### Calculated lattice parameter a, density and effective electron mass for crystals of space group R3 that contain oxygen

This table covers 12 crystals of space group R3 that contain oxygen. For each, the lattice parameter a, density and effective electron mass were computed with PBE. ABINIT 10.8.3 was used.

| crystal | a (Å) | density (g/cm³) | electron mass (mₑ) |
|---|---|---|---|
| LuAlGa2O6 | 5.17 | 6.9 | 0.311 |
| AlIn3O6 | 5.39 | 6.5 | 0.196 |
| Zn2GeSnO6 | 5.21 | 6.3 | 0.198 |
| AlGa2InO6 | 5.14 | 6.0 | 0.240 |
| Li2BiAsO6 | 5.25 | 5.7 | 0.501 |
| Na2TaNbO6 | 5.55 | 5.6 | 0.760 |
| MgZnGe2O6 | 5.02 | 5.4 | 0.270 |
| MgZnSiGeO6 | 4.91 | 4.9 | 0.321 |
| ScAl2GaO6 | 4.99 | 4.5 | 0.439 |
| Sc3AlO6 | 5.23 | 3.9 | 2.450 |
| Mg2TiSiO6 | 4.96 | 3.8 | 2.124 |
| CsKSnH6O6 | 7.21 | 3.5 | 0.446 |

Between density and lattice parameter a, no clear connection appears in this table. It is known that PBE usually gives slightly larger volumes than measured. The densities are thus slightly too low.